Table of minimum direct gap and density for crystals of space group R3m

Below are 10 crystals of space group R3m with their minimum direct gap and density. The values come from calculations with PBEsol, run in VASP 6.6.1. These calculations do not show whether all of these crystals can be made. Some exist only on paper.

```
crystal	minimum direct gap (eV)	density (g/cm³)
ZnPb4Te4Se	0.6	8.1
CaTi2PbO6	2.4	6.1
Sc2Zn2CdO6	1.4	5.1
Sn4Se3S5	0.5	4.9
Zn2Cd5S7	1.1	4.7
GaIn6P7	0.5	4.7
HfSi6C7	1.2	4.6
ScAgS2	1.8	4.5
CsPbCl3	1.8	4.2
Al7SbAs5P	0.7	3.6
```

Knowing the minimum direct gap does not help to predict the density in this set.